# Calculated band gaps of crystals that contain indium

Using PBE+D3 in CP2K, we calculated the band gaps of 14 crystals that contain indium, and the results are collected in the table below. Before any of these values were calculated, the structures were relaxed using PBEsol. The mean atomic mass in the table is not a calculated result, but follows directly from each formula.

| crystal | band gap (eV) | mean atomic mass (u) |
|---|---|---|
| GaInO3 (P6_3/mmc) | 1.53 | 46.5 |
| MgIn2SnO6 (P-6m2) | 0.00 | 46.9 |
| GaInO3 (R-3) | 1.76 | 46.5 |
| InAlN2 (Pmc2_1) | 1.46 | 42.5 |
| InP (zinc blende) | 0.65 | 72.9 |
| Al3GaIn3As7 (R3m) | 0.15 | 72.8 |
| AlIn2Cu3O6 (C2/m) | 0.66 | 45.3 |
| AlInCdO4 (R3m) | 1.07 | 45.5 |
| AlGaIn4N6 (Pc) | 0.21 | 53.3 |
| InAlN2 (Pna2_1) | 1.71 | 42.5 |
| In5SbAs3P (R3m) | 0.00 | 95.2 |
| GaInSbAs (Pmn2_1) | 0.00 | 95.3 |
| InCuO2 (R-3m) | 0.27 | 52.6 |
| AlInCu2O4 (P-3m1) | 0.56 | 41.6 |

Where the mean atomic mass is higher, the band gap is usually smaller. One pair that breaks the pattern is GaInO3 (R-3) and AlInCu2O4. Although GaInO3 (R-3) has a higher mean atomic mass (46.5 u, compared with 41.6 u for AlInCu2O4), its band gap is larger (1.76 eV, compared with 0.56 eV). The same thing happens with InP and MgIn2SnO6, whose mean atomic masses are 72.9 u and 46.9 u respectively. Despite the higher mean atomic mass, InP ends up with a band gap of 0.65 eV, which is larger than the 0.00 eV of MgIn2SnO6. Those 3 crystals that contain arsenic come out at 0.05 eV for the mean band gap, and the remaining crystals at 0.90 eV. With a mean atomic mass of 46.5 u, GaInO3 (P6_3/mmc) nearly matches MgIn2SnO6 at 46.9 u, yet the two part company on band gap, with 1.53 eV and 0.00 eV.